## How crystals that contain nitrogen compare in elastic constant C44 and Poisson's ratio

UPET calculations at the PET-OMAD-S level supplied the elastic constant C44 and Poisson's ratio of the 10 crystals that contain nitrogen collected here.

```
crystal    structure  C44 (GPa)  Poisson's ratio
La3AlN         Pm-3m         22           0.2974
Ni2NF          P-4m2         35           0.3527
Al3Ga2BN6       P3m1         97           0.3388
AlGaBN3         P3m1        104           0.3076
Zr5SiN8        F-43m        113           0.2977
HfTi3N4        Pm-3m        116           0.2413
Zr2HfTiN4      P-6m2        126           0.2532
LuN        rock salt        148           0.1485
Hf2Ti2VN5       R-3m        191           0.2607
ZrHfMo4N6       P312        228           0.2561
```

Across the table, Poisson's ratios run from 0.1485 for LuN to 0.3527 for Ni2NF. Where the elastic constant C44 is higher, the Poisson's ratio is usually lower. Hf2Ti2VN5 and HfTi3N4 do not fit the pattern. The elastic constant C44 of Hf2Ti2VN5, 191 GPa, is higher than that of HfTi3N4, 116 GPa, but its Poisson's ratio is higher: 0.2607 versus 0.2413. Those that contain aluminium, 3 in all, reach a mean Poisson's ratio of 0.3146, while the remaining crystals average 0.2586.